Calculated lattice parameter b, density and mean nearest-neighbour distance for crystals of space group Fmmm that contain tungsten

The table below holds lattice parameter b, density and mean nearest-neighbour distance for 11 crystals of space group Fmmm that contain tungsten. All values were calculated with EAM using LAMMPS.

| crystal | b (Å) | density (g/cm³) | mean nearest-neighbour distance (Å) |
|---|---|---|---|
| WMo4 | 4.4625 | 12.000 | 2.7303 |
| W2Mo3 | 4.4668 | 13.822 | 2.7333 |
| TiW2 | 4.5448 | 13.995 | 2.7271 |
| W3Mo4 | 4.4670 | 14.088 | 2.7317 |
| Ag2W3 | 4.5525 | 15.196 | 2.7401 |
| W3Mo2 | 4.4707 | 15.632 | 2.7366 |
| AgW4 | 4.5179 | 17.052 | 2.7307 |
| W4Mo | 4.4744 | 17.424 | 2.7387 |
| Ta2W | 4.5959 | 17.602 | 2.7904 |
| Ta2W3 | 4.5455 | 18.262 | 2.7509 |
| ReW2 | 4.3680 | 20.630 | 2.6779 |

Ta2W has the largest lattice parameter b in the table, 4.5959 Å. ReW2 has the smallest, 4.3680 Å. In most rows a larger mean nearest-neighbour distance goes with a larger lattice parameter b. W2Mo3 vs TiW2: the mean nearest-neighbour distance of W2Mo3 is larger (2.7333 Å vs 2.7271 Å), its lattice parameter b smaller (4.4668 Å vs 4.5448 Å). Contrary to the trend.